**Table of mean nearest-neighbour distance and effective hole mass for crystals that contain lutetium**

Listed here are 7 crystals that contain lutetium together with their mean nearest-neighbour distance and effective hole mass, which were obtained from revTPSS calculations in VASP 6.6.1.

| crystal | mean nearest-neighbour distance (Å) | hole mass (mₑ) |
|---|---|---|
| CsLuS2 (R-3m) | 2.8326 | 0.476 |
| KLuS2 (R-3m) | 2.7539 | 0.465 |
| LuAgS2 (R-3m) | 2.6584 | 0.302 |
| LuYO3 (P3m1) | 2.2376 | 0.798 |
| LuNbO4 (P-4m2) | 2.0670 | 1.237 |
| LuAlGa2O6 (R3) | 1.9392 | 1.903 |
| LaLuAl2O6 (P-3m1) | 1.9353 | 1.798 |

There is a general tendency for the effective hole mass to be smaller where the mean nearest-neighbour distance is larger. Compared with LuAgS2, CsLuS2 has a larger mean nearest-neighbour distance (2.8326 Å vs. 2.6584 Å) and still a larger effective hole mass (0.476 mₑ vs. 0.302 mₑ), contrary to the trend. With 2.8326 Å, CsLuS2 shows the largest mean nearest-neighbour distance in the table, while the smallest mean nearest-neighbour distance, 1.9353 Å, belongs to LaLuAl2O6.